The maximum atomic spin moment and density of states near the Fermi level of point defects in crystals that contain cobalt from calculation

Listed in the table are the maximum atomic spin moment and density of states near the Fermi level of 7 point defects in crystals that contain cobalt, computed with WC using the GPAW 26.7.0 code. The structures themselves come from an earlier relaxation with PBE, not from the method used for the properties.

```
crystal	crystal structure	defect	max. spin moment of an atom (μB)	DOS within 0.4 eV of the Fermi level (states/eV per atom)
AlCo3Pt2	P2/m	25% Zn	1.5	1.173
FeCo3Ni3Pt	P4mm	16.7% Cu, −1.5% biaxial strain in the (001) plane	2.7	1.108
Fe3Co2Pt	P2/m	25% Ni	2.8	0.885
VCo2Sn	Heusler	25% Al	1.4	0.844
SrCo2As2	I4/mmm	25% Si	0.5	0.693
CoSe2	Pa-3	12.5% Te	0.6	0.692
VFeCoGe	F-43m	Ta-doped, cell of 32 atoms	1.0	0.686
```

The density of states near the Fermi level ranges from 0.686 states/eV per atom for Ta-doped VFeCoGe up to 1.173 states/eV per atom for AlCo3Pt2 with 25% Zn. As a rule, though not without exceptions, the crystals whose maximum atomic spin moment is larger also have a higher density of states near the Fermi level. Fe3Co2Pt with 25% Ni and AlCo3Pt2 with 25% Zn are an example that does not fit. Although the maximum atomic spin moment of Fe3Co2Pt with 25% Ni is larger (2.8 μB, versus 1.5 μB for AlCo3Pt2 with 25% Zn), its density of states near the Fermi level is lower (0.885 states/eV per atom, versus 1.173 states/eV per atom). If we separate out the 3 crystals that contain platinum, their density of states near the Fermi level averages 1.055 states/eV per atom, against 0.729 states/eV per atom for the others.